Calculated surface energy and mean nearest-neighbour distance of films with (11-20) faces that contain nitrogen

The surface energy and mean nearest-neighbour distance of 21 films with (11-20) faces that contain nitrogen appear in the table that follows. They come from calculations with MACE-MPA-0, carried out in MACE 0.3.16.

| crystal | crystal structure | film | surface energy (J/m²) | mean nearest-neighbour distance (Å) |
|---|---|---|---|---|
| AlGaAsN(11-20) | R3m | 7.2 Å | 0.312 | 2.03 |
| Zr3MoN4(11-20) | P-6m2 | 4.7 Å | 1.879 | 2.11 |
| ZrRuN2(11-20) | R-3m | 9.9 Å | 1.439 | 2.10 |
| GaInSbN(11-20) | P3m1 | 5.8 Å | 0.346 | 2.16 |
| Nb3VN4(11-20) | P-6m2 | 4.4 Å | 2.199 | 2.05 |
| InAlN2(11-20) | P3m1 | 6.6 Å | 1.321 | 1.92 |
| Al2GaInN4(11-20) | P3m1 | 6.5 Å | 1.472 | 1.89 |
| NbN(11-20) | WC type | 13.3 Å | 2.399 | 2.18 |
| TiVCN(11-20) | R3m | 7.4 Å | 2.446 | 1.99 |
| AlN(11-20) | wurtzite | 9.3 Å | 2.121 | 1.86 |
| ZnMoN2(11-20) | P6_3/mmc | 5.8 Å | 1.331 | 1.94 |
| ScAlN2(11-20) | R-3m | 6.0 Å | 2.089 | 1.96 |
| TaWN2(11-20) | P3m1 | 4.5 Å | 1.269 | 1.97 |
| TaNbN2(11-20) | P-6m2 | 7.4 Å | 1.998 | 2.14 |
| VFe2N3(11-20) | P3m1 | 6.0 Å | 1.060 | 1.79 |
| ScInN2(11-20) | R-3m | 9.8 Å | 1.572 | 2.17 |
| AlBN2(11-20) | P3m1 | 7.1 Å | 0.483 | 1.63 |
| Ba2N(11-20) | R-3m | 9.8 Å | 0.254 | 2.56 |
| VMoN2(11-20) | P6_3/mmc | 6.9 Å | 1.896 | 2.02 |
| CdSiN2(11-20) | R3m | 9.5 Å | 0.324 | 1.84 |
| ZnSnN2(11-20) | R3m | 5.1 Å | 1.206 | 1.99 |

Looking down the surface energy column, the values run from 0.254 J/m² for Ba2N(11-20) up to 2.446 J/m² for TiVCN(11-20). No clear tendency links the mean nearest-neighbour distances to the surface energies of these crystals. AlGaAsN(11-20) and VMoN2(11-20) have almost the same mean nearest-neighbour distance, 2.03 Å and 2.02 Å, but clearly different surface energies: 0.312 J/m² and 1.896 J/m².